Computed change in volume per atom and maximum gap near the Fermi level for a set of point defects in crystals that contain vanadium

Calculations with PBEsol in VASP yielded the change in volume per atom and maximum gap near the Fermi level of 15 point defects in crystals that contain vanadium, which are listed below.

```
crystal   crystal structure                                             defect  change in volume (%)  max. gap near the Fermi level (eV)
LuVO4                I4_1/a                                           12.5% Se                  14.6                               1.120
Ta3VO10                Amm2                                               5% N                   1.6                               0.705
GdVO4              I4_1/amd                                              25% W                   2.2                               2.965
V2Pb3O8                  C2                         Bi-doped, cell of 26 atoms                  -1.4                               2.555
VPbO3                  P4mm                          N-doped, cell of 30 atoms                  -1.5                               0.649
VAlC2                   R3m                         Ga-doped, cell of 28 atoms                   0.2                               0.781
VInC2                    Cm  25% Hf, +1.5% biaxial strain in the (11-20) plane                  -1.0                               0.700
LiVF3                   R3c                                             25% Ti                   1.2                               0.604
LiVPO5                 Pnma                         Zn-doped, cell of 32 atoms                   0.5                               1.820
MgV2O6                 C2/m                                            16.7% N                   4.4                               1.060
Li2VCuS4              P-42m                         Ti-doped, cell of 32 atoms                   1.0                               1.230
VFeBi          half-Heusler                         Ta-doped, cell of 24 atoms                   1.1                               0.286
YVO4               I4_1/amd                         Nb-doped, cell of 36 atoms                   1.6                               3.001
LiV2O5                 Pnma                         Ti-doped, cell of 32 atoms                   0.2                               1.868
LuVS4              I4_1/amd                         Hf-doped, cell of 36 atoms                   2.2                               0.679
```

The largest maximum gap near the Fermi level in the table is that of Nb-doped YVO4, at 3.001 eV, whereas Ta-doped VFeBi, at 0.286 eV, has the smallest. A comparison of the change in volume per atom with the maximum gap near the Fermi level reveals no clear trend for the crystals listed. Those 9 crystals that contain oxygen show a mean maximum gap near the Fermi level of 1.749 eV, whereas the others show 0.713 eV.